## Crystals of space group Fmmm: volume per atom and Poisson's ratio

The table lists the volume per atom and Poisson's ratio of 14 crystals of space group Fmmm, all calculated with SevenNet-0 in SevenNet.

| crystal | volume per atom (Å³) | Poisson's ratio |
|---|---|---|
| Li2CuAuO2 | 12.53 | 0.320 |
| Rb2Cu3S4 | 24.04 | 0.353 |
| Cs2NiPd2Se4 | 29.53 | 0.325 |
| Ti3NbMn4 | 13.65 | 0.374 |
| HfTi3Mn4 | 14.12 | 0.406 |
| TaW6 | 16.50 | 0.444 |
| Li2AgAuO2 | 13.84 | 0.344 |
| TiSiO4 | 21.55 | 0.408 |
| NbMo2 | 16.70 | 0.431 |
| Rb2Co3S4 | 21.20 | 0.307 |
| Fe2Ru | 12.04 | 0.396 |
| Fe4Ni | 11.37 | 0.204 |
| W2MoSi6 | 13.68 | 0.368 |
| Ti3Mn4Mo | 13.28 | 0.357 |

Cs2NiPd2Se4 has the largest volume per atom in the table, 29.53 Å³, and Fe4Ni the smallest, 11.37 Å³. In this set, the volume per atom does not follow the Poisson's ratio in any recognizable way. For Rb2Cu3S4 the Poisson's ratio is 0.353 and for Ti3Mn4Mo it is 0.357, almost the same, but the volume per atom reaches 24.04 Å³ and 13.28 Å³ respectively.